Calculations with PBEsol in GPAW were carried out for 10 crystals that contain sulfur, and the resulting band gap and density are tabulated below. Unlike the other columns, the mean atomic mass is obtained from the formula alone and was not calculated.

| crystal | structure | band gap (eV) | mean atomic mass (u) | density (g/cm³) |
|---|---|---|---|---|
| VTl3S4 | I-43m | 1.81 | 99.0 | 6.432 |
| NaTiS2 | R-3m | 0.00 | 33.7 | 3.203 |
| LaSO | Cmce | 1.33 | 62.3 | 5.470 |
| Cd2HgS3 | I-4m2 | 0.46 | 86.9 | 5.787 |
| MgCd3Se2S2 | Pm | 1.04 | 72.9 | 4.704 |
| GaCuTeS | I2_12_12_1 | 0.26 | 73.2 | 5.414 |
| Zn2BeHg3S6 | Cm | 0.54 | 77.8 | 6.063 |
| Hg4Te2SeS | P3m1 | 0.00 | 146.1 | 7.864 |
| Sn2SeS | P2_1/c | 0.53 | 87.1 | 5.870 |
| MgSO | R3m | 0.00 | 24.1 | 2.771 |

At one end of the range lies Hg4Te2SeS, whose density of 7.864 g/cm³ is the highest in the table. At the other end lies MgSO, with 2.771 g/cm³. On the whole, a higher mean atomic mass is accompanied by a higher density, though some exceptions occur. If Cd2HgS3 is compared with Zn2BeHg3S6, the tendency is seen to be reversed. The mean atomic mass of Cd2HgS3 (86.9 u) is higher than that of Zn2BeHg3S6 (77.8 u), whereas its density (5.787 g/cm³) is lower than that of Zn2BeHg3S6 (6.063 g/cm³). It may be asked why Cd2HgS3 is less dense than Zn2BeHg3S6 despite its heavier atoms. The answer lies in the volume per atom, which is 24.943 Å³ for Cd2HgS3 and 21.314 Å³ for Zn2BeHg3S6. Density being mass per volume, the larger volume decides the comparison. For the 3 crystals that contain mercury, the density averages 6.571 g/cm³. The remaining crystals average 4.838 g/cm³.